## How crystals of space group Immm that contain oxygen compare in density and band gap

Here are 12 crystals of space group Immm that contain oxygen, each with its density and band gap. The numbers come from calculations with r2SCAN, run in the unnamed code.

| crystal | density (g/cm³) | band gap (eV) |
|---|---|---|
| HfSi3O8 | 5.994 | 4.3 |
| Zr3HfO8 | 6.278 | 4.2 |
| HfSn3O8 | 7.494 | 2.5 |
| TiSn3O8 | 6.303 | 2.5 |
| HfGe3O8 | 7.129 | 2.4 |
| Th2CeO6 | 9.069 | 2.2 |
| GeSnO4 | 6.605 | 1.9 |
| Zr4GeO10 | 6.229 | 1.8 |
| HfPb3O8 | 9.393 | 0.4 |
| BaSrCo6O8 | 5.319 | 0.0 |
| Hf3WO8 | 9.562 | 0.0 |
| Zr4NbO10 | 6.307 | 0.0 |

In this table, the density and the band gap show no clear relation.